Screening results: density and net spin moment per atom for crystals that contain vanadium

Here are 12 crystals that contain vanadium with their density and net spin moment per atom. Every value was computed with r2SCAN, and the runs were done in VASP.

```
crystal	structure	density (g/cm³)	net moment per atom (μB)
CaVO3	Cmcm	2.748	0.200
Li6VBr7Cl	I4mm	3.586	0.200
VCdO3	Cmmm	4.337	0.200
CsVI3	P6_3/mmc	4.619	0.600
Ti2NbVO8	Cmm2	4.743	0.167
V3MoO8	C2/m	5.090	0.417
Zr2NbVO8	Cmm2	5.252	0.167
Ti3VN4	Pm-3m	5.518	0.211
TaNb2VO8	Cmm2	6.528	0.333
Zr2HfVO8	Amm2	6.888	0.083
Hf2TaVO8	Cmm2	8.424	0.167
Hf3V2N5	Immm	10.835	0.462
```

At the top of the range, the net spin moment per atom of CsVI3 is largest, at 0.600 μB. At the bottom sits Zr2HfVO8, with 0.083 μB. Sorting by net spin moment per atom leaves the density without a clear pattern.